# Point defects in crystals that contain vanadium: change in volume per atom and substitution energy

The change in volume per atom and substitution energy shown here were calculated for 9 point defects in crystals that contain vanadium with VASP at the r2SCAN level.

```json
[
  {"crystal": "V5SiB2", "crystal structure": "I4/mcm", "defect": "O-doped, cell of 32 atoms", "change in volume (%)": -0.6, "substitution energy (eV)": -0.760},
  {"crystal": "TaNb2VN4", "crystal structure": "Pmm2", "defect": "Ti-doped, cell of 32 atoms", "change in volume (%)": -0.7, "substitution energy (eV)": -0.517},
  {"crystal": "TaNbVN3", "crystal structure": "R3", "defect": "Hf-doped, cell of 24 atoms", "change in volume (%)": 0.8, "substitution energy (eV)": -0.312},
  {"crystal": "V2AlC", "crystal structure": "P6_3/mmc", "defect": "Nb-doped, cell of 32 atoms", "change in volume (%)": 1.6, "substitution energy (eV)": 0.303},
  {"crystal": "VCu3Se4", "crystal structure": "P-43m", "defect": "Ni-doped, cell of 32 atoms", "change in volume (%)": -0.5, "substitution energy (eV)": 0.337},
  {"crystal": "TiVSi2", "crystal structure": "Cmmm", "defect": "Mn-doped, cell of 32 atoms", "change in volume (%)": -0.2, "substitution energy (eV)": 0.397},
  {"crystal": "VB2", "crystal structure": "P6/mmm", "defect": "Mo-doped, cell of 24 atoms", "change in volume (%)": 1.7, "substitution energy (eV)": 1.527},
  {"crystal": "V3Pd", "crystal structure": "Pm-3n", "defect": "Ag-doped, cell of 32 atoms", "change in volume (%)": 0.5, "substitution energy (eV)": 1.754},
  {"crystal": "VRuCN", "crystal structure": "P3m1", "defect": "Sb-doped, cell of 32 atoms", "change in volume (%)": 3.3, "substitution energy (eV)": 7.444}
]
```

- No crystal in the table exceeds the change in volume per atom of Sb-doped VRuCN, 3.3 %, and none falls below that of Ti-doped TaNb2VN4, -0.7 %.
- For most crystals, the higher the substitution energy, the larger the change in volume per atom.
- Ni-doped VCu3Se4 and Hf-doped TaNbVN3 go against this. Ni-doped VCu3Se4 has the higher substitution energy (0.337 eV against -0.312 eV), yet its change in volume per atom, -0.5 %, is smaller than that of Hf-doped TaNbVN3, 0.8 %.